Calculations with EAM in LAMMPS gave volume per atom and density for 11 crystals that contain palladium. The table collects the results. The mean atomic mass is not a calculated result. It follows from the formula.

```
crystal        structure  mean atomic mass (u)  volume per atom (Å³)  density (g/cm³)
Zr9Pd11             I4/m                   100                19.112              8.7
AuPd             WC type                   152                15.899             15.8
AgPd3             I4/mmm                   107                15.162             11.7
Pd3Pt              P-6m2                   129                14.810             14.4
PdPt               Fd-3m                   151                14.725             17.0
CoPd3               C2/c                    95                13.966             11.2
CuPd           CsCl type                    85                13.654             10.3
Fe2CoNi2Pd2Pt       Pmmm                    87                12.566             11.5
CoNi2Pd             P2/m                    71                12.141              9.7
Ni3Pd             I4/mmm                    71                12.021              9.8
Ni4Pd               R-3m                    68                11.864              9.6
```

In most pairs of crystals, the one with the larger volume per atom also has the higher mean atomic mass. The tendency fails for Zr9Pd11 and PdPt. The volume per atom is 19.112 Å³ for Zr9Pd11 and 14.725 Å³ for PdPt. The mean atomic mass is 100 u for Zr9Pd11 and 151 u for PdPt, so that of Zr9Pd11 is lower. The mean volume per atom is 12.148 Å³ for crystals that contain nickel. There are 4 of them. The remaining crystals average 15.333 Å³.